**The calculated work function and density of states near the Fermi level of a set of films that contain copper**

Using LDA in VASP 6.6.1, we calculated the work function and density of states near the Fermi level of 14 films that contain copper, and the results are collected in the table below. The crystal structures had already been relaxed with r2SCAN before these calculations were made.

| crystal | crystal structure | film | work function (eV) | DOS within 0.2 eV of the Fermi level (states/eV per atom) |
|---|---|---|---|---|
| NiCu5(100) | C2/m | 6.1 Å | 5.21 | 0.44 |
| Cu2Pt(100) | I4/mmm | 6.9 Å | 4.97 | 0.51 |
| Cu4Pd(010) | I4/m | 7.3 Å | 4.96 | 0.33 |
| NiCu2Ag(100) | I-4m2 | 3.7 Å | 4.95 | 0.64 |
| Cu2SnTe3(010) | Imm2 | 6.4 Å | 4.93 | 0.17 |
| Ni2Cu3(001) | C2/m | 7.9 Å | 4.83 | 1.16 |
| CuAg(001) | P4/nmm | 21.5 Å | 4.82 | 0.29 |
| Cu3Sn(100) | Pmmn | 4.3 Å | 4.82 | 0.52 |
| Al2Cu(101) | I4/mcm | 7.5 Å | 4.70 | 0.33 |
| TiAlCoCu(110) | Pmm2 | 6.5 Å | 4.63 | 0.96 |
| CuAuSn2(11-20) | P312 | 3.7 Å | 4.62 | 0.45 |
| CuAuSnBi(11-20) | P3m1 | 4.4 Å | 4.56 | 0.49 |
| CoCuSn4(101) | P4/mmm | 14.4 Å | 4.46 | 0.51 |
| ThCu2Si2(100) | I4/mmm | 8.2 Å | 4.28 | 0.51 |

Plotting the density of states near the Fermi level against the work function for these crystals would give a scatter with no clear trend. If the table is split in two, the 3 crystals that contain nickel average 0.75 states/eV per atom in density of states near the Fermi level, while the remaining ones average 0.46 states/eV per atom.